For 15 crystals that contain rubidium we calculated the mean nearest-neighbour distance and elastic constant C13 with PET-OMat-S, using UPET 0.3.1. The results are collected in the table below.

```
crystal     structure  mean nearest-neighbour distance (Å)  C13 (GPa)
RbYV2O6        P4/mmm                                 2.09     103.23
RbYCr2O6       P4/mmm                                 2.07      95.94
RbYMo2O6       P4/mmm                                 2.17      82.19
RbAl6Au4        P-6m2                                 2.74      65.07
RbGaCuN2        P-4m2                                 2.23      30.68
RbFeNiAs2       I-4m2                                 2.57      26.57
RbInCuN2        P-4m2                                 2.35      25.98
RbAlCuN2        P-4m2                                 2.19      24.74
RbAgCl2         P-3m1                                 2.97      16.78
Cs2RbGa9        I-4m2                                 2.87      13.83
Rb2GaTlCl6     P4/mmm                                 2.82      11.47
RbNaNbSe2        P3m1                                 2.87      10.57
Rb2K2PCl         R-3m                                 3.29       5.42
RbLi4La        P6/mmm                                 3.31       3.86
Rb5AgSe3        P-62m                                 3.10       0.50
```

RbYV2O6 shows the highest elastic constant C13 (103.23 GPa) and Rb5AgSe3 the lowest (0.50 GPa). Crystals with a larger mean nearest-neighbour distance generally have a lower elastic constant C13. The comparison of RbAl6Au4 with RbAlCuN2 runs counter to this trend. Although RbAl6Au4 has the larger mean nearest-neighbour distance of the two (2.74 Å against 2.19 Å), its elastic constant C13 is higher (65.07 GPa against 24.74 GPa). In the series RbAlCuN2 24.74 GPa, RbGaCuN2 30.68 GPa, RbInCuN2 25.98 GPa, in which a single element is replaced by the next one down its group, the elastic constant C13 does not change monotonically.